Here we compare 19 crystals of space group P-3m1 in terms of their minimum direct gap and mean nearest-neighbour distance. The values were computed with rev-vdW-DF2, using VASP 6.6.1.

```
crystal,minimum direct gap (eV),mean nearest-neighbour distance (Å)
Mg2H2O3,3.87,1.452
TiP2O6F2,2.33,1.564
AlBN2,2.01,1.660
BSe,2.94,1.893
WMoO4,1.23,2.044
BeS,4.72,2.088
Mg2Sb2O5,1.56,2.188
PtSnS4,1.31,2.496
Hf2TiS6,0.45,2.505
ZrSn2S6,1.44,2.584
GeSn3Se4S4,0.35,2.627
Sn5Se6S4,0.63,2.680
Sb2S3,0.39,2.722
Sc2Pb2Se5,0.99,2.826
Ge3I4Br2,1.28,2.958
Bi4Sb2Se3,0.43,3.000
Sb2Te3,0.16,3.052
CdBi4Te7,0.28,3.089
PbBi4Te7,0.34,3.142
```

Of the crystals in the table, PbBi4Te7 has the largest mean nearest-neighbour distance, at 3.142 Å, and Mg2H2O3 the smallest, at 1.452 Å. As a rule, crystals with a larger minimum direct gap tend to have a smaller mean nearest-neighbour distance, though the tendency is not strict. A counterexample is provided by Ge3I4Br2 and Hf2TiS6. With a minimum direct gap of 1.28 eV, Ge3I4Br2 lies above Hf2TiS6 at 0.45 eV, but its mean nearest-neighbour distance, at 2.958 Å, is larger than the 2.505 Å found for Hf2TiS6.